Calculated defect formation energy and maximum gap near the Fermi level of zinc vacancies

The table below lists the defect formation energy and maximum gap near the Fermi level of 19 zinc vacancies, which I calculated with PBEsol in GPAW 26.7.0.

```
crystal     crystal structure                                                                   defect  defect formation energy (eV)  max. gap near the Fermi level (eV)
HgZnTe2                   R3m   Zn vacancy, +2.4% biaxial strain in the (0001) plane, cell of 27 atoms                           2.0                                0.22
NaZnAs                 P4/nmm   Zn vacancy, +2.25% biaxial strain in the (001) plane, cell of 23 atoms                           1.3                                0.39
ZnSe2                    Pa-3                                             Zn vacancy, cell of 23 atoms                           1.8                                0.66
SrZn2P2                 P-3m1                                             Zn vacancy, cell of 29 atoms                           2.5                                0.66
ZnCdTe2                 P-4m2                                             Zn vacancy, cell of 31 atoms                           2.3                                0.94
ZnSiN2                   P3m1  Zn vacancy, −0.75% biaxial strain in the (0001) plane, cell of 35 atoms                           3.1                                0.98
ZnGeP2                  I-42d                                             Zn vacancy, cell of 31 atoms                           2.9                                1.01
Zn5Te3Se2                 R3m                               Zn vacancy (site 1 of 5), cell of 29 atoms                           2.6                                1.04
ZnTe                   P6_3mc                               Zn vacancy (site 1 of 3), cell of 35 atoms                           1.5                                1.05
Zn4Te3Se                P-4m2                              Zn vacancy (next to 4 Te), cell of 31 atoms                           2.2                                1.05
Zn3Cd3SeS5               P3m1                      Zn vacancy (next to 3 S and 1 Se), cell of 35 atoms                           3.8                                1.11
Zn2SeS                   P3m1                      Zn vacancy (next to 1 S and 3 Se), cell of 35 atoms                           3.2                                1.54
Zn3CdS4                  P3m1                               Zn vacancy (site 2 of 3), cell of 31 atoms                           4.0                                1.54
Zn5CdS6                  P3m1                               Zn vacancy (site 3 of 5), cell of 47 atoms                           4.1                                1.55
ZnS                    P6_3mc                               Zn vacancy (site 3 of 3), cell of 35 atoms                           4.1                                1.87
MgZnSn2O6                  R3                                             Zn vacancy, cell of 39 atoms                           6.4                                2.14
ZnGeO3                    R-3                                             Zn vacancy, cell of 39 atoms                           6.0                                2.54
MgZnSiO4                 Imma                                             Zn vacancy, cell of 27 atoms                           5.1                                3.45
Mg3ZnO4                  C2/m                                             Zn vacancy, cell of 31 atoms                           5.2                                3.60
```

On the whole, crystals with a higher defect formation energy also have a larger maximum gap near the Fermi level, though the rule is not strict. I would point to the Zn vacancy in SrZn2P2 and the Zn vacancy in ZnTe as a case that goes against this. Although the Zn vacancy in SrZn2P2 has the higher defect formation energy (2.5 eV, compared with 1.5 eV), its maximum gap near the Fermi level (0.66 eV) is smaller than that of the Zn vacancy in ZnTe (1.05 eV).

Among the 4 crystals that contain oxygen, the defect formation energy averages 5.7 eV. Among the others it averages 2.8 eV. I find the highest defect formation energy for the Zn vacancy in MgZnSn2O6, at 6.4 eV, and the lowest for the Zn vacancy in NaZnAs, at 1.3 eV. Every defect considered is neutral, and I measure its energy against the pure elements as the source and sink of atoms.